### Crystals that contain germanium and their bulk modulus and Debye temperature

Below, 9 crystals that contain germanium are compared by their bulk modulus and Debye temperature. Every entry is a calculated result, obtained with PET-MAD-S 1.6 in UPET.

| crystal | bulk modulus (GPa) | elastic Debye temperature (K) |
|---|---|---|
| GeSe (R3m) | 31 | 231.69 |
| GeSn14C (F-43m) | 44 | 194.52 |
| Cu2HgGeTe4 (Aem2) | 47 | 174.39 |
| GeSnSeS (P4/mmm) | 54 | 270.32 |
| Ge2SeS (P4/mmm) | 58 | 316.64 |
| BeGeTeC (I2_12_12_1) | 95 | 406.94 |
| ZrPtGe2 (Pmn2_1) | 111 | 233.75 |
| HfTi2VSi4Ge4 (C222) | 129 | 504.10 |
| HfTiSiGe (Pm) | 130 | 405.40 |

Crystals with a higher bulk modulus tend to have a higher Debye temperature as well. The tendency does not hold for Cu2HgGeTe4 and GeSe. Of the two, Cu2HgGeTe4 has the higher bulk modulus, at 47 GPa compared with 31 GPa. Its Debye temperature, however, is lower: 174.39 K compared with 231.69 K. ZrPtGe2 and Ge2SeS likewise do not follow the tendency. With 111 GPa, ZrPtGe2 has a higher bulk modulus than Ge2SeS, which reaches 58 GPa. The Debye temperature of ZrPtGe2 is nonetheless lower, at 233.75 K against 316.64 K.